Table of longitudinal speed of sound, shear modulus and minimum optical phonon frequency for crystals that contain cobalt

The longitudinal speed of sound, shear modulus and minimum optical phonon frequency given below were computed for 19 crystals that contain cobalt at the EAM level, with LAMMPS used for all runs.

```
crystal,longitudinal speed of sound (km/s),shear modulus (GPa),min. optical phonon at Γ (cm⁻¹)
CoCuAu2Pd2 (Pm),4.1,43.6,62.7
Fe3CoPt2 (P3m1),4.1,45.0,48.1
CoAg3 (P-6m2),4.2,41.4,56.8
CoCu5Pt (Cm),4.4,55.1,73.4
CoCuAg2 (C2/m),4.5,42.8,92.9
CoNi2Pt (R3m),4.5,60.9,67.7
TaCoCu (Imma),4.5,66.1,62.2
Co3Ni3Pt2 (P4mm),4.6,60.8,91.6
Co2NiPt (Amm2),4.6,58.5,74.8
Co2PdPt (P2_1/m),4.7,60.2,86.1
CoCu8 (I4/mmm),4.8,50.9,138.1
Co3Cu5 (P2/m),4.9,58.6,84.1
Fe7Co4Ni3 (Pm),4.9,44.6,107.6
Fe2CoNi2 (I4mm),5.1,53.8,126.6
Fe3Co3Ni2 (Pmmm),5.1,51.4,144.5
Co3Ni4Cu (P3m1),5.4,69.6,49.1
FeCo2Ni4Cu (Pmm2),5.4,69.4,148.0
Co9Cu (Amm2),5.5,66.0,130.5
Fe6CoNi (P4/mmm),5.7,69.3,104.6
```

In terms of minimum optical phonon frequency, FeCo2Ni4Cu comes out on top with 148.0 cm⁻¹, and Fe3CoPt2 at the bottom with 48.1 cm⁻¹. Where a crystal has a higher minimum optical phonon frequency than another, its longitudinal speed of sound is in most cases higher as well.

An exception is found for CoCuAg2 and Co3Ni4Cu: CoCuAg2 has the higher minimum optical phonon frequency of the two (92.9 cm⁻¹ against 49.1 cm⁻¹), yet its longitudinal speed of sound is lower (4.5 km/s against 5.4 km/s). A mean minimum optical phonon frequency of 113.2 cm⁻¹ is obtained for the 6 crystals that contain iron, compared with 82.3 cm⁻¹ for the others.